Young's modulus, Debye temperature, refractive index and Poisson's ratio of crystals that contain barium

Calculations with PBEsol in VASP 6.6.1 yielded the Young's modulus, Debye temperature, refractive index and Poisson's ratio of 14 crystals that contain barium, which are listed below.

| crystal | structure | Young's modulus (GPa) | elastic Debye temperature (K) | long-wavelength refractive index | Poisson's ratio |
|---|---|---|---|---|---|
| Ba3CdF8 | Pm-3m | 60.93 | 264 | 1.591 | 0.357 |
| BaCdC2O6 | R-3m | 60.48 | 311 | 1.755 | 0.363 |
| BaNa4S2Cl2 | P4/mmm | 20.03 | 195 | 1.765 | 0.352 |
| BaBrF | P4/nmm | 50.29 | 217 | 1.829 | 0.307 |
| Ba2BiSbCl2O4 | Amm2 | 57.72 | 235 | 2.063 | 0.288 |
| Ba4SO3 | Pm-3m | 85.56 | 286 | 2.158 | 0.273 |
| BaNaNbSnO6 | F-43m | 243.04 | 566 | 2.180 | 0.261 |
| BaSrNbAlO6 | F-43m | 271.77 | 611 | 2.190 | 0.244 |
| Ba2ZrHfO6 | P4/mmm | 258.84 | 508 | 2.198 | 0.245 |
| BaZrO3 | cubic perovskite | 245.55 | 535 | 2.224 | 0.249 |
| BaHf2PbO6 | Pmm2 | 217.68 | 414 | 2.309 | 0.274 |
| BaZr2PbO6 | Amm2 | 184.12 | 432 | 2.346 | 0.283 |
| Ba2ZrTiO6 | Fm-3m | 262.27 | 570 | 2.388 | 0.245 |
| Ba2TiPbO6 | Fm-3m | 216.52 | 468 | 2.478 | 0.254 |

The highest refractive index in the table is that of Ba2TiPbO6, at 2.478, whereas Ba3CdF8, at 1.591, has the lowest. Crystals with a higher refractive index tend to have a lower Poisson's ratio. An exception is BaZr2PbO6: its refractive index (2.346) is higher than that of BaSrNbAlO6 (2.190), yet its Poisson's ratio (0.283) is higher than that of BaSrNbAlO6 (0.244).